Calculations with r2SCAN+rVV10 in VASP 6.6.1 were carried out for 14 crystals of three elements. The table gives the resulting mean nearest-neighbour distance, density of states near the Fermi level and formation energy. The mean atomic mass listed in the table is not a calculated result. It follows directly from the chemical formula.

\begin{tabular}{lrrrrr}
\hline
crystal & structure & mean nearest-neighbour distance (Å) & DOS within 0.2 eV of the Fermi level (states/eV per atom) & mean atomic mass (u) & formation energy (eV/atom) \\
\hline
LiAuSn & P6\_3/mmc & 2.807 & 0.3 & 107.5 & -0.44 \\
TaSiC2 & R3m & 1.778 & 0.4 & 58.3 & 0.34 \\
Cd2TeSe & R-3m & 2.900 & 0.2 & 107.8 & -0.50 \\
TaNbP2 & Pmm2 & 2.532 & 0.2 & 84.0 & -1.07 \\
ReMoS4 & Pm & 2.385 & 0.5 & 68.4 & -0.74 \\
TiCu4Pt & F-43m & 2.506 & 0.4 & 82.9 & -0.30 \\
Sc2GeTe4 & R-3m & 2.805 & 0.7 & 96.1 & -0.36 \\
AgAuS2 & C2/m & 2.393 & 0.1 & 92.2 & -0.16 \\
MgSnSe2 & P4/mmm & 2.879 & 0.0 & 75.2 & -0.87 \\
TiV2S6 & P-31m & 2.372 & 0.4 & 38.0 & -1.25 \\
Ti3NO2 & P-3m1 & 2.108 & 0.5 & 31.6 & -2.47 \\
AlCuAu2 & I-4m2 & 2.692 & 0.2 & 121.1 & -0.25 \\
ReSeS & P-6m2 & 2.453 & 1.0 & 99.1 & -0.26 \\
SiSnC2 & R3m & 1.822 & 0.1 & 42.7 & 0.59 \\
\hline
\end{tabular}

There is a general tendency for the mean nearest-neighbour distance to be larger in crystals whose mean atomic mass is higher. The tendency does not hold for ReSeS and MgSnSe2. Although the mean atomic mass of ReSeS is higher (99.1 u, compared with 75.2 u), its mean nearest-neighbour distance of 2.453 Å is smaller than the 2.879 Å of MgSnSe2.